Calculated Poisson's ratio, volume per atom, longitudinal speed of sound and Young's modulus of crystals with the rock-salt structure that contain nitrogen

Calculations with PW91 in VASP 6.6.1 provided the Poisson's ratio, volume per atom, longitudinal speed of sound and Young's modulus of the 6 crystals with the rock-salt structure that contain nitrogen listed here.

| crystal | Poisson's ratio | volume per atom (Å³) | longitudinal speed of sound (km/s) | Young's modulus (GPa) |
|---|---|---|---|---|
| AlN | 0.1681 | 8.419 | 11.563 | 503.72 |
| VN | 0.2827 | 8.782 | 9.333 | 415.60 |
| ScN | 0.1914 | 11.508 | 9.826 | 373.69 |
| HfN | 0.2608 | 11.683 | 5.920 | 391.13 |
| ZrN | 0.2501 | 12.155 | 7.929 | 376.49 |
| InN | 0.2567 | 13.049 | 5.899 | 234.64 |

The volume per atom and the longitudinal speed of sound tend to run in opposite directions: a larger volume per atom usually comes with a lower longitudinal speed of sound. The tendency fails for ScN and VN. Although ScN has the larger volume per atom, 11.508 Å³ against 8.782 Å³, its longitudinal speed of sound of 9.826 km/s is higher than the 9.333 km/s of VN.

The densities here are likely slightly too low, since PW91 usually overestimates volumes slightly.